The table below lists Fermi velocity and maximum atomic spin moment for 10 crystals with the rock-salt structure. All values were calculated with PBE in FLEUR. The crystal structures were relaxed beforehand with PBEsol.

| crystal | mean Fermi velocity (×10⁵ m/s) | max. spin moment of an atom (μB) |
|---|---|---|
| FeAs | 2.92 | 2.12 |
| GdBi | 4.34 | 6.94 |
| EuTe | 1.66 | 6.79 |
| MnAs | 6.34 | 3.34 |
| FeSi | 2.60 | 1.28 |
| TmP | 0.65 | 1.55 |
| HoN | 0.32 | 3.88 |
| CeP | 1.39 | 0.39 |
| EuS | 1.62 | 6.72 |
| MnS | 5.77 | 3.82 |

The Fermi velocity of MnAs is the highest in the set (6.34 ×10⁵ m/s). The Fermi velocity of HoN is the lowest (0.32 ×10⁵ m/s). In this table the Fermi velocity and the maximum atomic spin moment show no clear relation.